## Elastic constant C11 and elastic constant C13 across crystals of space group I4mm

Each row is one of 7 crystals of space group I4mm, with its elastic constant C11 and elastic constant C13 as calculated with PBE in the unnamed plane-wave code. Here the calculations say nothing about whether each crystal can be made. Some of them exist only on paper.

| crystal | C11 (GPa) | C13 (GPa) |
|---|---|---|
| Li3AgBrCl3 | 42.9 | 21.81 |
| Ca4BiAsO | 98.2 | 22.68 |
| YTaGa6 | 150.8 | 53.45 |
| ZrTiPb2O6 | 207.3 | 56.95 |
| MoSiGe | 338.5 | 85.28 |
| AlCuAg | 122.6 | 97.30 |
| CuAg2Mo2 | 310.2 | 125.60 |

If we look down the elastic constant C13 column, CuAg2Mo2 has the highest elastic constant C13, 125.60 GPa, while Li3AgBrCl3 has the lowest elastic constant C13, 21.81 GPa. There's a trend here: go to a higher elastic constant C13 and the elastic constant C11 tends to be higher too. Take AlCuAg and ZrTiPb2O6, though. The elastic constant C13 of AlCuAg is higher, 97.30 GPa to 56.95 GPa, but its elastic constant C11, at 122.6 GPa, is lower than the 207.3 GPa of ZrTiPb2O6.